Density and volume per atom of crystals of space group R32

For 16 crystals of space group R32, the density and volume per atom were calculated with PBE using VASP 6.6.1. The results are given in the table. The mean atomic mass in the table is determined by the composition alone and is not an output of the calculations.

```
crystal    density (g/cm³)  volume per atom (Å³)  mean atomic mass (u)
CsPbCl3               3.93                  37.8                 89.29
ZrNbTe3               5.75                  32.8                113.39
InWTe3                7.43                  30.4                136.29
In                    6.32                  30.2                114.82
Si5Ge2                2.91                  23.3                 40.81
CdSeS3                4.13                  23.1                 57.51
Au2SiSbN3             6.04                  23.0                 83.69
Nb                    7.28                  21.2                 92.91
Si3Se2                3.93                  20.5                 48.44
Zr3S2                 5.55                  20.2                 67.56
Ti3S2                 4.17                  16.6                 41.54
V3Al13                3.35                  15.6                 31.47
As3O2                 5.48                  15.6                 51.35
Zr2F3                 5.70                  14.0                 47.89
SnF5                  5.90                  10.0                 35.62
LiAl2O3               3.36                   9.0                 18.15
```

Among the listed crystals, the volume per atom is largest for CsPbCl3 (37.8 Å³) and smallest for LiAl2O3 (9.0 Å³). The volume per atom tends to increase with the mean atomic mass: crystals whose mean atomic mass is higher mostly have a larger volume per atom. One deviation concerns Zr3S2 and Si5Ge2: with 67.56 u against 40.81 u, Zr3S2 has the higher mean atomic mass, yet its volume per atom, 20.2 Å³, is smaller than the 23.3 Å³ of Si5Ge2.

PBE commonly overestimates volumes by a small amount, which lowers the calculated densities slightly.